Volume per atom, effective hole mass and density across crystals that contain germanium

The volume per atom, effective hole mass and density below are computed values. We got them with PBE in VASP 6.6.1, for 6 crystals that contain germanium.

```
crystal	structure	volume per atom (Å³)	hole mass (mₑ)	density (g/cm³)
Si7Ge	P-4m2	20.8	0.20	2.69
Si6GeC7	R3m	10.7	0.61	3.59
Zn2SiGeP4	I-4	19.9	0.27	3.70
GeSnSb4S8	Cm	26.3	0.22	4.21
Si3Ge7	R3m	22.7	0.06	4.34
Zr3GeO8	C2/m	12.2	2.10	5.37
```

The density runs from 2.69 g/cm³ for Si7Ge up to 5.37 g/cm³ for Zr3GeO8. In this set of crystals, the density and the effective hole mass don't show a clear connection.